Listed in this table are 10 crystals of space group Pm that contain germanium, together with their band gap and density. All values were calculated with r2SCAN+rVV10 using VASP.

```
crystal	band gap (eV)	density (g/cm³)
Ni3PdSi3Ge	0.00	7.06
GeBiSbTe4	0.34	6.76
Co2NiIrGe4	0.00	10.02
Si4Ge11Sn	0.22	4.72
Si3GeSn2N8	2.15	4.88
Ge11Sn5	0.00	5.48
Si5Ge11	0.39	4.47
NiPt7Si7Ge	0.00	11.87
CoPt3Si3Ge	0.00	11.57
GeSnSe2	0.88	5.68
```

Averaged over the 4 crystals that contain tin, the band gap amounts to 0.81 eV. For the others, the average is 0.12 eV. Taken as a whole, the table shows a lower density for crystals whose band gap is larger. Compare GeSnSe2 and Si4Ge11Sn: the band gap is larger for GeSnSe2 (0.88 eV against 0.22 eV), whereas the density of GeSnSe2 is higher (5.68 g/cm³ against 4.72 g/cm³). This does not follow the tendency. Another departure concerns GeBiSbTe4 and Ge11Sn5. Although GeBiSbTe4 possesses the larger band gap of the two, 0.34 eV as opposed to 0.00 eV, its density of 6.76 g/cm³ is higher than that of Ge11Sn5, which is 5.48 g/cm³.